**Calculated formation energy, band gap, effective electron mass and effective hole mass of crystals of space group Cc**

Calculations with PBEsol in VASP 6.6.1 were carried out for 14 crystals of space group Cc, and the resulting formation energy, band gap, effective electron mass and effective hole mass are tabulated below.

```
crystal      formation energy (eV/atom)  band gap (eV)  electron mass (mₑ)  hole mass (mₑ)
AlGaSe3                           -0.68            1.5                0.16             0.4
GaBTeO2                           -1.20            1.0                0.23             0.4
BeCd2Se3                          -0.61            1.3                0.12             0.3
AlGaInAs2P                        -0.33            0.9                0.07             0.1
Sc2Al2GaSb5                       -0.19            0.7                0.70             0.4
Li2SnTe3                          -0.53            1.0                0.45             0.4
Na4GeO3                           -1.48            1.9                1.65             1.8
GaIn2AsP2                         -0.25            0.6                0.05             0.1
AlTlAsP                           -0.15            0.4                0.04             0.1
AlGaInAs3                         -0.31            0.6                0.04             0.1
TaCu3As2I2                        -0.08            0.4                1.28             0.6
Cd4SiS6                           -0.65            1.4                0.18             1.1
ZnInSiN3                          -0.60            1.6                0.23             0.8
Zn4GeS6                           -0.60            1.3                0.27             0.5
```

The 5 crystals that contain arsenic have a mean band gap of 0.6 eV, whereas the mean for the others is 1.3 eV. A tendency can be seen in the table: where the formation energy is higher, the band gap is usually smaller. Exceptions do occur. For ZnInSiN3, a formation energy of -0.60 eV/atom is found together with a band gap of 1.6 eV, and for GaBTeO2, a formation energy of -1.20 eV/atom together with a band gap of 1.0 eV. Thus ZnInSiN3 has the higher formation energy, but its band gap is larger.